Crystals of space group P1 that contain nitrogen: electronic permittivity, static permittivity, lattice parameter c and effective hole mass

Here are 7 crystals of space group P1 that contain nitrogen with their electronic permittivity, static permittivity, lattice parameter c and effective hole mass. The values come from PBEsol calculations run in the unnamed code.

```json
[
  {"crystal": "Mg4SiGeSn2N8", "electronic relative permittivity": 5.377, "static relative permittivity": 9.8, "c (Å)": 6.7539, "hole mass (mₑ)": 0.7},
  {"crystal": "Zr2HfSi3N8", "electronic relative permittivity": 7.035, "static relative permittivity": 20.5, "c (Å)": 5.7547, "hole mass (mₑ)": 1.5},
  {"crystal": "ZrHf2Si3N8", "electronic relative permittivity": 6.873, "static relative permittivity": 20.1, "c (Å)": 5.7524, "hole mass (mₑ)": 1.6},
  {"crystal": "AlGa3In2N6", "electronic relative permittivity": 6.384, "static relative permittivity": 11.3, "c (Å)": 5.6930, "hole mass (mₑ)": 0.4},
  {"crystal": "Al3GaIn2N6", "electronic relative permittivity": 5.764, "static relative permittivity": 10.6, "c (Å)": 5.6464, "hole mass (mₑ)": 0.5},
  {"crystal": "B3P2C6N", "electronic relative permittivity": 7.570, "static relative permittivity": 8.2, "c (Å)": 5.5323, "hole mass (mₑ)": 0.4},
  {"crystal": "B3PC6N2", "electronic relative permittivity": 6.709, "static relative permittivity": 7.6, "c (Å)": 5.3216, "hole mass (mₑ)": 0.4}
]
```

As a rule, a larger lattice parameter c goes along with a larger effective hole mass in this table, though it doesn't hold for every pair. Mg4SiGeSn2N8 doesn't fit that tendency. Its lattice parameter c is larger than that of ZrHf2Si3N8 (6.7539 Å against 5.7524 Å), yet its effective hole mass is smaller (0.7 mₑ against 1.6 mₑ). The largest lattice parameter c here belongs to Mg4SiGeSn2N8, at 6.7539 Å. The smallest lattice parameter c belongs to B3PC6N2, at 5.3216 Å.